**Comparison of point defects in crystals that contain silicon by outward shift of the neighbours, maximum shift of a host atom and defect formation energy**

The table below lists the outward shift of the neighbours, maximum shift of a host atom and defect formation energy of 9 point defects in crystals that contain silicon. All values were calculated with PET-OMAD-S in UPET.

\begin{tabular}{lrrrrr}
\hline
crystal & crystal structure & defect & mean outward shift of neighbours (Å) & max. shift of a host atom (Å) & defect formation energy (eV) \\
\hline
Si5Ge5Sn2 & Cm & Sn-on-Si antisite (site 1 of 5), cell of 36 atoms & 0.182 & 0.193 & 0.0 \\
Pd4SiGe & P-6 & Ge-on-Si antisite (site 2 of 2), cell of 36 atoms & 0.041 & 0.051 & 0.7 \\
LaPt2Si & R-3m & La vacancy, cell of 31 atoms & 0.005 & 0.137 & 4.2 \\
NiPd2PtSi4 & Pm & Pd-on-Pt antisite (site 1 of 2), cell of 32 atoms & -0.006 & 0.020 & 0.3 \\
TaSiC2 & R3m & Si-on-Ta antisite, cell of 28 atoms & -0.139 & 0.174 & 0.0 \\
SiGe2Pb3 & P3m1 & Ge-on-Pb antisite (next to 1 Ge and 3 Si), cell of 24 atoms & -0.193 & 0.224 & -0.3 \\
HgSiSeC & – & Si-on-Se antisite, sheet, cell of 36 atoms & -0.217 & 0.252 & 0.6 \\
Si6Ge5C & Pmm2 & C-on-Si antisite (site 4 of 4), cell of 48 atoms & -0.307 & 0.310 & 1.7 \\
Si3Ge4Sn & Pmm2 & Ge vacancy (next to 4 Si), cell of 31 atoms & -0.413 & 0.445 & 3.1 \\
\hline
\end{tabular}

The largest maximum shift of a host atom in the table belongs to the Ge vacancy in Si3Ge4Sn, at 0.445 Å. At the other end, the Pd-on-Pt antisite in NiPd2PtSi4 has the smallest maximum shift of a host atom, at 0.020 Å. The outward shift of the neighbours mostly runs against the maximum shift of a host atom. Crystals whose maximum shift of a host atom is larger generally show a smaller outward shift of the neighbours. Compare the Sn-on-Si antisite in Si5Ge5Sn2 with the Pd-on-Pt antisite in NiPd2PtSi4. The maximum shift of a host atom is 0.193 Å for the Sn-on-Si antisite in Si5Ge5Sn2 and 0.020 Å for the Pd-on-Pt antisite in NiPd2PtSi4, so the Sn-on-Si antisite in Si5Ge5Sn2 has the larger maximum shift of a host atom. Even so, its outward shift of the neighbours is larger: 0.182 Å against −0.006 Å.

For the defect energies, the defects are neutral and the reference for exchanged atoms is the pure elements.